Here we have 14 crystals that contain platinum, and for each one the table lists the density, shear modulus and longitudinal speed of sound, all calculated with PBEsol in the unnamed plane-wave code.

```
crystal	structure	density (g/cm³)	shear modulus (GPa)	longitudinal speed of sound (km/s)
PdPtCl4	Pc	5.080	4	1.7
Ti4Pt4Si3Ge	P-43m	9.312	71	5.4
Ti2Pt2SiGe	P-4m2	9.584	69	5.3
Al2Ni5Pt	I4/mmm	9.694	97	5.9
NiPtSiGe	Pmn2_1	10.433	72	5.0
TiCu4Pt	F-43m	11.018	78	5.2
NaPt2	cubic Laves	13.124	78	4.3
Fe2Ni4Pt3	C2/m	13.973	96	5.1
PtIrSi	half-Heusler	15.532	98	5.0
PtWMo2	P4/mmm	15.592	131	5.5
Ta4NiPt	I422	16.615	100	4.8
CrPdPt3	Cm	17.278	103	4.4
Fe2PdPt5	I4/mmm	17.333	91	4.6
TiPt3	Cu3Au type	17.730	125	4.9
```

Nothing in the table has a shear modulus above that of PtWMo2, 131 GPa, or below that of PdPtCl4, 4 GPa. Most of the time, the crystal with the higher density is also the one with the higher shear modulus. Take NaPt2 and Al2Ni5Pt, though. The density of NaPt2 is higher, 13.124 g/cm³ to 9.694 g/cm³, but its shear modulus, at 78 GPa, is lower than the 97 GPa of Al2Ni5Pt. Next, Fe2PdPt5 and PtIrSi give us one more exception. Even though Fe2PdPt5 has the higher density (17.333 g/cm³, compared with 15.532 g/cm³ for PtIrSi), the shear modulus of Fe2PdPt5 is lower, at 91 GPa against 98 GPa.